For 8 point defects in crystals that contain scandium, the table lists the maximum atomic spin moment and gap between filled and empty levels as computed with PW91. I ran all calculations in SIESTA 5.4.2. The structures used here had been relaxed beforehand with PBE, a different method.

| crystal | crystal structure | defect | max. spin moment of an atom (μB) | gap between filled and empty levels (eV) |
|---|---|---|---|---|
| ScN | I4/mmm | N interstitial, −3% biaxial strain in the (001) plane, cell of 33 atoms | 0.260 | 0.00 |
| ScGaCu2O4 | P-3m1 | Ga vacancy, cell of 31 atoms | 0.278 | 0.00 |
| ScInCdO4 | R3m | In vacancy, cell of 27 atoms | 0.516 | 0.00 |
| ScAlCl6 | R-3 | Ti-doped, cell of 32 atoms | 0.913 | 0.00 |
| ScAlN2 | P3m1 | Cu interstitial, cell of 37 atoms | 0.247 | 0.11 |
| Sc2ZnGeO6 | R3 | 4.17% F | 0.340 | 0.13 |
| Sc2SeC | R3m | C vacancy, cell of 27 atoms | 0.505 | 0.14 |
| ScAlGaN3 | P3m1 | N interstitial, cell of 37 atoms | 0.577 | 0.58 |

At the upper end of the maximum atomic spin moment values lies Ti-doped ScAlCl6 with 0.913 μB. At the lower end lies the Cu interstitial in ScAlN2 with 0.247 μB. I find no clear relation between the gap between filled and empty levels and the maximum atomic spin moment in this set. The 3 crystals that contain aluminium have a mean maximum atomic spin moment of 0.579 μB, against 0.380 μB for the rest.